The table below lists the volume per atom, density of states near the Fermi level and formation energy of 6 crystals of three elements, all calculated with vdW-DF2 in SIESTA.

```json
[
  {"crystal": "HfTaC2", "structure": "R-3m", "volume per atom (Å³)": 12.5, "DOS within 0.2 eV of the Fermi level (states/eV per atom)": 0.3, "formation energy (eV/atom)": -0.8706},
  {"crystal": "ZrTaC2", "structure": "R-3m", "volume per atom (Å³)": 12.7, "DOS within 0.2 eV of the Fermi level (states/eV per atom)": 0.3, "formation energy (eV/atom)": -0.8441},
  {"crystal": "TiTaC2", "structure": "R-3m", "volume per atom (Å³)": 11.4, "DOS within 0.2 eV of the Fermi level (states/eV per atom)": 0.3, "formation energy (eV/atom)": -0.8293},
  {"crystal": "Ti3VB4", "structure": "Pm", "volume per atom (Å³)": 10.7, "DOS within 0.2 eV of the Fermi level (states/eV per atom)": 0.5, "formation energy (eV/atom)": -0.7134},
  {"crystal": "LiY6In", "structure": "P-6m2", "volume per atom (Å³)": 30.6, "DOS within 0.2 eV of the Fermi level (states/eV per atom)": 1.6, "formation energy (eV/atom)": -0.0092},
  {"crystal": "CaLiY6", "structure": "P-6m2", "volume per atom (Å³)": 32.9, "DOS within 0.2 eV of the Fermi level (states/eV per atom)": 2.1, "formation energy (eV/atom)": 0.1404}
]
```

In most rows, density of states near the Fermi level and formation energy move together: a higher density of states near the Fermi level usually comes with a higher formation energy.